## Maximum zone-centre phonon frequency without LO shift, elastic constant C13 and Poisson's ratio of crystals of three elements

We ran PET-OMat-S calculations in UPET 0.3.1 for 10 crystals of three elements. The table shows the resulting maximum zone-centre phonon frequency without LO shift, elastic constant C13 and Poisson's ratio.

```
crystal  structure  max. phonon at Γ, no LO shift (cm⁻¹)  C13 (GPa)  Poisson's ratio
HfTa3C4     P4/mmm                                621.66        123           0.2348
TaVC2       P4/mmm                                674.06        136           0.2378
Ta4NbC4       I4/m                                704.40        138           0.2557
Hf4VN3    P6_3/mmc                                516.39        106           0.2978
CoNi2Pt       R-3m                                282.58        119           0.2998
FeCo2Pd     P4/mmm                                245.83        134           0.3028
CuAuSn2      P-6m2                                220.47         51           0.3459
Fe2PdPt       P4mm                                252.22        170           0.4003
In2CuSn     P4/mmm                                109.38         45           0.4164
CoSnSb2        R3m                                227.35         37           0.4440
```

Ta4NbC4 has the highest maximum zone-centre phonon frequency without LO shift in the table, with 704.40 cm⁻¹. In2CuSn has the lowest maximum zone-centre phonon frequency without LO shift, with 109.38 cm⁻¹. Compare the Poisson's ratio and maximum zone-centre phonon frequency without LO shift columns. Mostly, where the Poisson's ratio is higher, the maximum zone-centre phonon frequency without LO shift is lower. Take Ta4NbC4 and HfTa3C4. The Poisson's ratio of Ta4NbC4 is higher (0.2557 vs. 0.2348), but its maximum zone-centre phonon frequency without LO shift is higher (704.40 cm⁻¹ vs. 621.66 cm⁻¹). This goes against the trend. Of the crystals listed, 3 contain tantalum. Their maximum zone-centre phonon frequency without LO shift averages 666.71 cm⁻¹, against 264.89 cm⁻¹ for the others.